## Crystals of space group P-43m compared by Poisson's ratio, minimum optical phonon frequency, band gap and elastic constant C11

For 11 crystals of space group P-43m, we calculated the Poisson's ratio, minimum optical phonon frequency, band gap and elastic constant C11 with PBE in VASP 6.6.1, and the results are listed in the table.

```
crystal,Poisson's ratio,min. optical phonon at Γ (cm⁻¹),band gap (eV),C11 (GPa)
GaIn3Sb4,0.270,34.10,0.0,57
In4SbP3,0.283,53.32,0.0,75
Si5Sn3,0.227,69.59,0.4,103
Si7Ge,0.211,118.53,0.4,147
Si5Ge3,0.202,99.40,0.5,135
Al4AsP3,0.259,120.79,1.3,120
SiSn3C4,0.215,138.53,1.6,232
B4PN3,0.142,481.06,1.7,566
Mg4HfN4,0.260,193.99,2.3,236
Mg4TiN4,0.245,191.22,2.3,242
Hf3TiO8,0.392,93.13,3.4,376
```

The highest elastic constant C11 in the table belongs to B4PN3, at 566 GPa, and the lowest to GaIn3Sb4, at 57 GPa. In most cases, going to a crystal with a larger band gap also brings a higher elastic constant C11. The tendency does not hold everywhere. Take Al4AsP3 and Si7Ge: Al4AsP3 has the larger band gap, 1.3 eV against 0.4 eV, but its elastic constant C11 of 120 GPa is lower than the 147 GPa of Si7Ge.